Calculated values of maximum gap near the Fermi level and distance to the site's neighbours are given below for 10 point defects in crystals that contain tungsten. All calculations used r2SCAN+rVV10 and were run in the unnamed plane-wave code.

```
crystal     crystal structure                                                            defect  max. gap near the Fermi level (eV)  mean distance to neighbours (Å)
WMoTe2S2                P-6m2                                         P-doped, cell of 24 atoms                                0.23                            2.453
WMo2Te4Se2              P-6m2                                         V-doped, cell of 36 atoms                                0.43                            2.525
WMoS4                   P-3m1                                        Nb-doped, cell of 36 atoms                                0.44                            2.444
WMoSe2S2                 P3m1                                        Br-doped, cell of 36 atoms                                0.46                            2.643
WMo3Te8                 P-6m2                                        Sb-doped, cell of 36 atoms                                0.47                            2.729
WMoTe4                  P-6m2                                        Bi-doped, cell of 24 atoms                                0.67                            2.861
WMoSe4                  P-6m2                                        As-doped, cell of 24 atoms                                0.83                            2.536
W4SeS7                   P3m1                                        As-doped, cell of 48 atoms                                0.91                            2.539
Ag2WSe4                     –                                  V-doped, sheet, cell of 28 atoms                                1.12                            2.316
WMoO6                      Pm  F-doped, +3% biaxial strain in the (001) plane, cell of 32 atoms                                1.80                            2.059
```

The distance to the site's neighbours and the maximum gap near the Fermi level do not appear to be related in any consistent way here. For the 4 entries that contain tellurium, the mean distance to the site's neighbours is 2.642 Å. The remaining entries have a mean of 2.423 Å.